Substitution energy, change in volume per atom, distance to the site's neighbours and maximum gap near the Fermi level across a set of indium-doped crystals

This section looks at 11 indium-doped crystals. For each of them, the substitution energy, change in volume per atom, distance to the site's neighbours and maximum gap near the Fermi level were calculated with r2SCAN, using VASP.

```
crystal    crystal structure                      defect  substitution energy (eV)  change in volume (%)  mean distance to neighbours (Å)  max. gap near the Fermi level (eV)
Pb6SeS5                 P2/m  In-doped, cell of 24 atoms                      0.69                  -1.5                           2.8012                                0.57
Cd5HgS6                   Pm  In-doped, cell of 24 atoms                      0.72                   1.4                           2.5200                                0.99
TiSiC2                P6_3mc  In-doped, cell of 32 atoms                      3.28                   3.1                           2.1916                                1.07
MgZn2O3                   R3  In-doped, cell of 24 atoms                      1.35                   3.6                           2.1167                                1.47
Cs2PtBr6               Fm-3m  In-doped, cell of 36 atoms                     -1.25                   0.2                           2.6983                                1.51
CuBC4N4                P-43m  In-doped, cell of 40 atoms                      4.61                   2.6                           2.0686                                2.49
SiGeO4                  Cmmm  In-doped, cell of 24 atoms                      3.41                   5.5                           2.0570                                3.69
SiGe3O8                   C2  In-doped, cell of 24 atoms                      3.50                   4.6                           2.0369                                3.78
MgGeO3                   R-3  In-doped, cell of 40 atoms                      5.59                   3.5                           2.2022                                4.01
KAlSiO4                 P6_3  In-doped, cell of 42 atoms                      8.25                   4.8                           2.0110                                4.59
ZrHfGe2O8                I-4  In-doped, cell of 24 atoms                      2.90                   4.0                           2.0339                                4.62
```

In-doped Pb6SeS5 has the largest distance to the site's neighbours in the table (2.8012 Å), while the smallest distance to the site's neighbours belongs to In-doped KAlSiO4 (2.0110 Å). On the whole, the change in volume per atom tends to be smaller where the distance to the site's neighbours is larger. An exception is In-doped SiGeO4: its distance to the site's neighbours is larger than that of In-doped ZrHfGe2O8 (2.0570 Å against 2.0339 Å), yet its change in volume per atom is larger (5.5 % against 4.0 %). A mean distance to the site's neighbours of 2.0763 Å is found for the 6 crystals that contain oxygen, while the other crystals have a mean of 2.4559 Å. The defect energies are for neutral defects, with atoms exchanged with the pure elements.